**Calculated maximum zone-centre phonon frequency without LO shift, volume per atom, Young's modulus and bulk modulus of crystals that contain strontium**

This table gives maximum zone-centre phonon frequency without LO shift, volume per atom, Young's modulus and bulk modulus for 12 crystals that contain strontium, all values calculated with PET-OMat-S in UPET 0.3.1.

```json
[
  {"crystal": "Sr2ZrNbO6 (P4/mmm)", "max. phonon at Γ, no LO shift (cm⁻¹)": 750, "volume per atom (Å³)": 14.13, "Young's modulus (GPa)": 195.3, "bulk modulus (GPa)": 160},
  {"crystal": "SrRu2SnO6 (Fm-3m)", "max. phonon at Γ, no LO shift (cm⁻¹)": 654, "volume per atom (Å³)": 12.49, "Young's modulus (GPa)": 144.5, "bulk modulus (GPa)": 157},
  {"crystal": "Sr2TaVO6 (P4/mmm)", "max. phonon at Γ, no LO shift (cm⁻¹)": 792, "volume per atom (Å³)": 13.05, "Young's modulus (GPa)": 198.9, "bulk modulus (GPa)": 153},
  {"crystal": "Sr2FeOsO6 (Fm-3m)", "max. phonon at Γ, no LO shift (cm⁻¹)": 784, "volume per atom (Å³)": 12.53, "Young's modulus (GPa)": 198.2, "bulk modulus (GPa)": 146},
  {"crystal": "SrZrNi10 (P6/mmm)", "max. phonon at Γ, no LO shift (cm⁻¹)": 351, "volume per atom (Å³)": 13.47, "Young's modulus (GPa)": 175.6, "bulk modulus (GPa)": 146},
  {"crystal": "Sr2FeSeO6 (Fm-3m)", "max. phonon at Γ, no LO shift (cm⁻¹)": 653, "volume per atom (Å³)": 12.18, "Young's modulus (GPa)": 169.3, "bulk modulus (GPa)": 126},
  {"crystal": "SrCoCO2 (P4/mmm)", "max. phonon at Γ, no LO shift (cm⁻¹)": 437, "volume per atom (Å³)": 12.03, "Young's modulus (GPa)": 102.0, "bulk modulus (GPa)": 125},
  {"crystal": "Sr2CrAgO4 (P4/mmm)", "max. phonon at Γ, no LO shift (cm⁻¹)": 580, "volume per atom (Å³)": 14.94, "Young's modulus (GPa)": 135.4, "bulk modulus (GPa)": 97},
  {"crystal": "SrNiGe3 (I4mm)", "max. phonon at Γ, no LO shift (cm⁻¹)": 224, "volume per atom (Å³)": 19.49, "Young's modulus (GPa)": 90.7, "bulk modulus (GPa)": 73},
  {"crystal": "SrAsH (R3m)", "max. phonon at Γ, no LO shift (cm⁻¹)": 1905, "volume per atom (Å³)": 22.63, "Young's modulus (GPa)": 47.4, "bulk modulus (GPa)": 33},
  {"crystal": "Sr3As2 (Fdd2)", "max. phonon at Γ, no LO shift (cm⁻¹)": 164, "volume per atom (Å³)": 37.54, "Young's modulus (GPa)": 31.9, "bulk modulus (GPa)": 28},
  {"crystal": "Rb2SrPbBr6 (P2_1/c)", "max. phonon at Γ, no LO shift (cm⁻¹)": 140, "volume per atom (Å³)": 40.02, "Young's modulus (GPa)": 16.6, "bulk modulus (GPa)": 16}
]
```

Among these crystals the Young's modulus is highest for Sr2TaVO6 (198.9 GPa) and lowest for Rb2SrPbBr6 (16.6 GPa). The Young's modulus broadly follows the bulk modulus: crystals whose bulk modulus is higher mostly have a higher Young's modulus.

The tendency does not hold for SrRu2SnO6 and Sr2FeOsO6: the bulk modulus of SrRu2SnO6 is higher (157 GPa against 146 GPa), while its Young's modulus is lower (144.5 GPa against 198.2 GPa). The comparison of Sr2ZrNbO6 with Sr2TaVO6 also runs counter to the tendency. The bulk modulus of Sr2ZrNbO6 is higher (160 GPa against 153 GPa), while its Young's modulus (195.3 GPa) is lower than that of Sr2TaVO6 (198.9 GPa).